For 9 single layers that contain chlorine we have calculated the ionisation energy and band gap with HSE06, and the runs were done in VASP. The results are tabulated below. The geometries used here come from an earlier relaxation with PBEsol.

```json
[
  {"crystal": "LuCl3", "ionisation energy (eV)": 9.36, "band gap (eV)": 6.858},
  {"crystal": "GaCl3", "ionisation energy (eV)": 8.90, "band gap (eV)": 5.535},
  {"crystal": "AlClO", "ionisation energy (eV)": 8.89, "band gap (eV)": 7.485},
  {"crystal": "ZnCdCl4", "ionisation energy (eV)": 8.74, "band gap (eV)": 5.720},
  {"crystal": "BiCl3", "ionisation energy (eV)": 8.41, "band gap (eV)": 4.367},
  {"crystal": "Bi2BrClO2", "ionisation energy (eV)": 7.92, "band gap (eV)": 3.590},
  {"crystal": "VCl3", "ionisation energy (eV)": 7.88, "band gap (eV)": 2.830},
  {"crystal": "AsCl3", "ionisation energy (eV)": 7.85, "band gap (eV)": 3.891},
  {"crystal": "SbCl3", "ionisation energy (eV)": 7.70, "band gap (eV)": 3.679}
]
```

Band gap runs from 2.830 eV for VCl3 up to 7.485 eV for AlClO. On the whole, crystals with a higher ionisation energy also have a larger band gap. The tendency is not without exceptions. It does not hold for Bi2BrClO2 against AsCl3: ionisation energy 7.92 eV against 7.85 eV, but band gap 3.590 eV against 3.891 eV, so the band gap of Bi2BrClO2 is smaller.